## Data on mean nearest-neighbour distance, maximum zone-centre phonon frequency without LO shift and Fermi velocity for crystals of two elements

Calculations with HSE06 in the unnamed code give the mean nearest-neighbour distance, maximum zone-centre phonon frequency without LO shift and Fermi velocity of 11 crystals of two elements, collected in the table.

```
crystal	structure	mean nearest-neighbour distance (Å)	max. phonon at Γ, no LO shift (cm⁻¹)	mean Fermi velocity (×10⁵ m/s)
BaGa2	P6/mmm	2.919	187	4.006
Au3Pd	I4/mmm	2.869	164	11.782
NbAu2	P6/mmm	2.701	170	7.538
PtRu	CsCl type	2.662	166	6.289
AlPt	CsCl type	2.654	217	11.327
NbV3	P4/mmm	2.648	257	4.448
AlNi	CsCl type	2.480	292	9.603
ZrN	rock salt	2.281	506	11.877
ZrO	rock salt	2.273	412	7.574
Mo2C	CdI2 type	2.095	631	7.717
ZnN	zinc blende	1.972	380	5.392
```

The highest Fermi velocity belongs to ZrN (11.877 ×10⁵ m/s), the lowest to BaGa2 (4.006 ×10⁵ m/s). Across these crystals, the Fermi velocity does not follow the maximum zone-centre phonon frequency without LO shift in any evident way. The maximum zone-centre phonon frequency without LO shift of Au3Pd, 164 cm⁻¹, is close to that of PtRu, 166 cm⁻¹. Their Fermi velocities, 11.782 ×10⁵ m/s and 6.289 ×10⁵ m/s, are not.